Here we have 12 point defects in crystals that contain aluminium, and the table gives their distance to the site's neighbours, substitution energy and change in volume per atom as we calculate them with PET-OMAD-S in UPET.

\begin{tabular}{lrrrrr}
\hline
crystal & crystal structure & defect & mean distance to neighbours (Å) & substitution energy (eV) & change in volume (\%) \\
\hline
AlGaAu & I-4m2 & Li-doped, +4.5\% biaxial strain in the (001) plane, cell of 24 atoms & 2.859 & -0.24 & -0.1 \\
LaAlO3 & R-3c & Hf-doped, cell of 40 atoms & 2.583 & 0.03 & -0.3 \\
Ti2AlN & P6\_3/mmc & Zn-doped, cell of 32 atoms & 2.886 & 0.56 & -0.1 \\
Al3CoNiRu & P3m1 & Si-doped, cell of 36 atoms & 2.649 & 0.01 & -0.4 \\
Al3Ga5As8 & P3m1 & Si-doped, cell of 48 atoms & 2.395 & 0.74 & -0.3 \\
TiAl6Mo & C2/m & Cd-doped, cell of 24 atoms & 2.822 & 0.66 & 1.3 \\
Al2AsP & R3m & S-doped, cell of 28 atoms & 2.449 & -0.55 & -0.3 \\
Al3InO6 & R3 & Zr-doped, cell of 40 atoms & 2.071 & 0.47 & 3.3 \\
Al5Sb2As3 & C2 & Se-doped, cell of 30 atoms & 2.578 & -0.97 & -1.5 \\
Al6As5P & Pm & Zn-doped, cell of 24 atoms & 2.413 & 1.04 & 0.0 \\
Cr2AlC & P6\_3/mmc & Sn-doped, cell of 32 atoms & 2.771 & 0.87 & 1.6 \\
ZrAl3 & I4/mmm & Hf-doped, cell of 32 atoms & 2.885 & 0.39 & -0.2 \\
\hline
\end{tabular}

In this table, distance to the site's neighbours and substitution energy don't track each other in any clear way.